Using SIESTA with LDA, I calculated the shear modulus and Debye temperature of 7 crystals of space group Imm2, as listed below.

| crystal | shear modulus (GPa) | elastic Debye temperature (K) |
|---|---|---|
| TaNbP2 | 119.9 | 483.95 |
| NiPtMo | 131.9 | 422.72 |
| NbNiPt | 91.9 | 359.02 |
| Zn3Te2Se | 23.9 | 231.31 |
| Cd3Te2Se | 14.8 | 167.92 |
| ZnCd2Hg2Se5 | 13.8 | 161.34 |
| ZnCd2Hg2Te5 | 14.9 | 155.32 |

- There was a general tendency for a higher Debye temperature to go with a higher shear modulus.
- TaNbP2 and NiPtMo did not fit this. The Debye temperature of TaNbP2 was higher (483.95 K against 422.72 K), but its shear modulus was lower, 119.9 GPa against 131.9 GPa.
- The 3 crystals that contain cadmium had a mean shear modulus of 14.5 GPa, against 91.9 GPa for the rest.